**The Young's modulus and mean nearest-neighbour distance of crystals of space group I4mm as calculated**

Listed here are the Young's modulus and mean nearest-neighbour distance of 8 crystals of space group I4mm, each value calculated with PBEsol in the unnamed code.

```
crystal,Young's modulus (GPa),mean nearest-neighbour distance (Å)
ZrHfCu,143.82,2.80
Zr4Ti4CuAg3,114.50,2.80
Sc2Hf2Cu3Ag,81.80,2.78
BaPdSiGe2,113.74,2.67
TiAlRu,207.61,2.60
InNiCu,78.54,2.57
AlCoCu,210.59,2.43
Y4Cu4SeS3O4,114.29,2.29
```

A similar mean nearest-neighbour distance does not mean a similar Young's modulus here: ZrHfCu (2.80 Å) and Sc2Hf2Cu3Ag (2.78 Å) have a Young's modulus of 143.82 GPa and 81.80 GPa. Sorting the crystals by mean nearest-neighbour distance does not bring their Young's modulus into any recognisable order.